For 10 crystals of three elements, the shear modulus, elastic constant C33 and elastic constant C13 come from calculations with PET-OMat-S in UPET 0.3.1. The table collects them.

| crystal | shear modulus (GPa) | C33 (GPa) | C13 (GPa) |
|---|---|---|---|
| GaAlAs2 (P4/mmm) | 33 | 157.4 | 34.37 |
| ZrMoN2 (P312) | 133 | 589.6 | 187.02 |
| ZrTaC2 (P4/mmm) | 187 | 581.6 | 114.71 |
| Hf3Nb2N5 (R-3m) | 122 | 364.1 | 208.05 |
| GaFe2Co3 (P4/mmm) | 79 | 232.8 | 148.36 |
| Sn3SeS2 (P-3m1) | 24 | 68.1 | 44.20 |
| Ta2WN3 (P-6m2) | 195 | 683.2 | 188.79 |
| Hg5Te2S3 (I-4m2) | 14 | 49.5 | 36.68 |
| TiV3Mo8 (P-4m2) | 49 | 242.3 | 169.82 |
| AlCu2Ag (P-6m2) | 39 | 202.1 | 73.61 |

Crystals with a higher shear modulus mostly have a higher elastic constant C33 as well. ZrTaC2 and ZrMoN2 go against this. ZrTaC2 has a higher shear modulus (187 GPa against 133 GPa), yet its elastic constant C33 is lower (581.6 GPa against 589.6 GPa). Ta2WN3 has the highest shear modulus in the table, 195 GPa. Hg5Te2S3 has the lowest, 14 GPa.